Listed below are 11 crystals of two elements together with their band gaps, as obtained from calculations with HSE06 in VASP 6.6.1. Structural relaxation had been performed separately, with PBE, before the values reported here were computed. The column for mean atomic mass requires no calculation, since it is determined by the chemical formula.

| crystal | band gap (eV) | mean atomic mass (u) |
|---|---|---|
| AlN (zinc blende) | 4.553 | 20 |
| SiS2 (I-42d) | 4.342 | 31 |
| GeO2 (P4_2/mnm) | 3.067 | 35 |
| Nb2O5 (Cmmm) | 2.753 | 38 |
| SnO2 (Pa-3) | 2.000 | 50 |
| CuP2 (P2_1/c) | 1.521 | 42 |
| RuSb2 (Pnnm) | 0.573 | 115 |
| CrTe (NiAs type) | 0.000 | 90 |
| GaAs (NiAs type) | 0.000 | 72 |
| LaSb (rock salt) | 0.000 | 130 |
| HgO (zinc blende) | 0.000 | 108 |

In general, the mean atomic mass is lower where the band gap is larger. Against this tendency, RuSb2 has a larger band gap than GaAs (0.573 eV and 0.000 eV) but a higher mean atomic mass (115 u and 72 u).